## Crystals of space group C2/m, with shear modulus, minimum optical phonon frequency and bulk modulus

Given below are shear modulus, minimum optical phonon frequency and bulk modulus of 11 crystals of space group C2/m, as calculated with MACE-MPA-0 using MACE. No calculation was needed for the mean atomic mass, which follows directly from the formula.

```
crystal    mean atomic mass (u)  shear modulus (GPa)  min. optical phonon at Γ (cm⁻¹)  bulk modulus (GPa)
FeNi4                     58.12                89.55                            147.9              196.31
Zr7C3N4                   52.19               174.76                            125.9              253.80
Ta2W3                    182.68               108.31                            119.2              306.14
Ni2Rh3                    85.22               107.04                            118.6              238.01
Hf5NbC6                   88.12               202.48                            117.7              292.76
Mn3CrO8                   28.73                88.82                            104.3              181.71
Zr5HfN6                   59.89               128.33                             94.8              253.97
Ca2ScRuO6                 32.22                62.70                             88.5              149.87
VCrPt4                   147.21                99.07                             70.9              222.47
CdPb4Te5                 157.92                17.13                             31.6               39.15
Li2ScAsS4                 32.75                35.39                            −76.9               58.17
```

A tendency is seen: as the shear modulus rises, the bulk modulus mostly rises with it. The trend is not followed by Zr7C3N4 and Ta2W3. The shear modulus of Zr7C3N4 is higher (174.76 GPa, against 108.31 GPa for Ta2W3), while the bulk modulus of Zr7C3N4, at 253.80 GPa, is lower than the 306.14 GPa of Ta2W3. Of all entries, Ta2W3 has the highest bulk modulus (306.14 GPa) and CdPb4Te5 the lowest (39.15 GPa). Any frequency given as negative is imaginary. The presence of such a mode indicates that the structure is unstable in this form.